## Computed maximum zone-centre phonon frequency without LO shift, minimum optical phonon frequency and density across a set of crystals that contain copper

For each of 18 crystals that contain copper, the following table gives the maximum zone-centre phonon frequency without LO shift, minimum optical phonon frequency and density as calculated with MACE-MPA-0 in MACE.

| crystal | max. phonon at Γ, no LO shift (cm⁻¹) | min. optical phonon at Γ (cm⁻¹) | density (g/cm³) |
|---|---|---|---|
| InCuSn2 (P4/mmm) | 121.3 | −62.70 | 7.348 |
| CuAu3Sn4 (P-3m1) | 184.5 | 36.05 | 10.313 |
| CuAu2Pt3 (C2/m) | 185.8 | 57.34 | 18.295 |
| Cu3Sn (Pmmn) | 194.6 | 83.12 | 8.901 |
| CuAg (P2_1/m) | 196.6 | 46.56 | 9.413 |
| Cu3Pd (I4/mmm) | 224.8 | 131.68 | 9.540 |
| Co3NiCu2 (Cm) | 271.1 | 105.30 | 8.887 |
| NiCuS2 (P-6m2) | 338.4 | −49.78 | 4.777 |
| Al6Cu5Ir (Pmmm) | 343.5 | 69.78 | 7.012 |
| Ga3CuP2S2 (P-4m2) | 346.2 | 64.79 | 4.121 |
| AlCoCu (Pmmm) | 350.7 | −106.60 | 5.601 |
| CuPS2 (R3m) | 432.9 | −232.18 | 3.432 |
| Al7Cu4Ru (Pmmm) | 434.0 | −80.23 | 4.659 |
| GaCuBSe4 (I-4) | 488.7 | 76.28 | 5.185 |
| Zn3CuO4 (Cm) | 496.4 | 75.42 | 5.456 |
| MgCu4O5 (R3m) | 540.0 | 36.16 | 5.060 |
| MgCuO2 (Ama2) | 559.2 | 49.76 | 3.957 |
| In2CuSnO6 (P-6m2) | 589.7 | −32.46 | 6.513 |

Across the table, the density ranges from 3.432 g/cm³ for CuPS2 to 18.295 g/cm³ for CuAu2Pt3. Moving to entries with a higher density, one usually finds that the maximum zone-centre phonon frequency without LO shift is lower. This does not hold for In2CuSnO6 compared with Ga3CuP2S2. With a higher density, 6.513 g/cm³ versus 4.121 g/cm³, In2CuSnO6 nonetheless has a higher maximum zone-centre phonon frequency without LO shift, 589.7 cm⁻¹ versus 346.2 cm⁻¹. Likewise, Cu3Pd shows the higher density when compared with InCuSn2 (9.540 g/cm³ and 7.348 g/cm³, respectively), but its maximum zone-centre phonon frequency without LO shift is higher (224.8 cm⁻¹ against 121.3 cm⁻¹). Averaged over the 3 entries that contain sulfur, the density is 4.110 g/cm³, whereas the remaining crystals average 7.743 g/cm³.

In the table of phonon frequencies, imaginary modes are listed as negative values. Their presence shows that the structure, as given, is not stable.